The table lists 17 crystals of space group Cm that contain indium with their mean nearest-neighbour distance and band gap. All values were calculated with r2SCAN in the unnamed plane-wave code.

| crystal | mean nearest-neighbour distance (Å) | band gap (eV) |
|---|---|---|
| La6MgIn | 3.391 | 0.00 |
| GaIn3Sb4 | 2.752 | 0.00 |
| Ga2In2Sb3As | 2.608 | 0.00 |
| In5AsP2N2 | 2.304 | 0.00 |
| In4SbAs2P | 2.624 | 0.00 |
| AlGaInBSb4 | 2.510 | 0.00 |
| In4Ni3Cu2Ag2Pd5 | 2.674 | 0.00 |
| Ga3In3SbAs5 | 2.516 | 0.24 |
| InCoAgSe3 | 2.470 | 0.48 |
| In5As2P3 | 2.575 | 0.61 |
| YGaIn2N4 | 2.067 | 0.80 |
| AlGa2InAs4 | 2.476 | 0.86 |
| AlIn2BN4 | 1.793 | 0.96 |
| Sc3Al2InN6 | 2.144 | 1.59 |
| AlInO3 | 1.891 | 2.71 |
| Al5InN6 | 1.902 | 3.00 |
| Al3InO6 | 1.816 | 4.02 |

A near match in mean nearest-neighbour distance (1.793 Å for AlIn2BN4, 1.816 Å for Al3InO6) does not mean a near match in band gap. Here it is 0.96 eV against 4.02 eV. Crystals with a larger mean nearest-neighbour distance tend to have a smaller band gap. The rule is not strict. Compare In5As2P3 and In5AsP2N2. In5As2P3 has the larger mean nearest-neighbour distance, 2.575 Å against 2.304 Å. But its band gap, 0.61 eV, is larger than the 0.00 eV of In5AsP2N2. The same happens with Al5InN6 and AlIn2BN4. Of the two, Al5InN6 has the larger mean nearest-neighbour distance: 1.902 Å as against 1.793 Å. But the band gap of Al5InN6 is larger than that of AlIn2BN4, at 3.00 eV as against 0.96 eV. 7 crystals in the table contain aluminium. Their mean band gap is 1.88 eV. The rest average 0.21 eV.